This data set lists the electron affinity, ionisation energy and minimum direct gap of 9 films with (001) faces, all calculated with PBEsol in GPAW.

| crystal | crystal structure | film | electron affinity (eV) | ionisation energy (eV) | minimum direct gap (eV) |
|---|---|---|---|---|---|
| ZnO(001) | rock salt | 4.3 Å | 4.457 | 5.269 | 2.305 |
| Ca3Mo3Se4O8(001) | – | 8 Å, Se at the surface | 4.821 | 5.747 | 0.925 |
| LiSbS2(001) | C2/c | 5.5 Å | 4.079 | 4.763 | 0.684 |
| SnTe(001) | rock salt | 15.7 Å | 3.909 | 4.122 | 0.213 |
| Ti3SO5(001) | – | 14 Å, S at the surface | 5.240 | 7.186 | 2.223 |
| BaSeS3(001) | P2_1/m | 20.4 Å | 4.029 | 4.914 | 0.884 |
| SrO(001) | – | 13 Å, Sr at the surface | 1.072 | 3.662 | 2.590 |
| Hf3S2O4(001) | – | 8 Å, S at the surface | 5.067 | 6.685 | 2.030 |
| Hg2P3Cl(001) | C2/c | 3.7 Å | 3.426 | 5.319 | 2.229 |

The electron affinity and the ionisation energy tend to go together in this table: a larger electron affinity usually comes with a higher ionisation energy. Not every pair follows the trend. LiSbS2(001), whose electron affinity is larger than that of Hg2P3Cl(001) (4.079 eV versus 3.426 eV), has an ionisation energy of 4.763 eV, which is lower than the 5.319 eV found for Hg2P3Cl(001). Ti3SO5(001) has the largest electron affinity in this set, 5.240 eV, while SrO(001) has the smallest, 1.072 eV.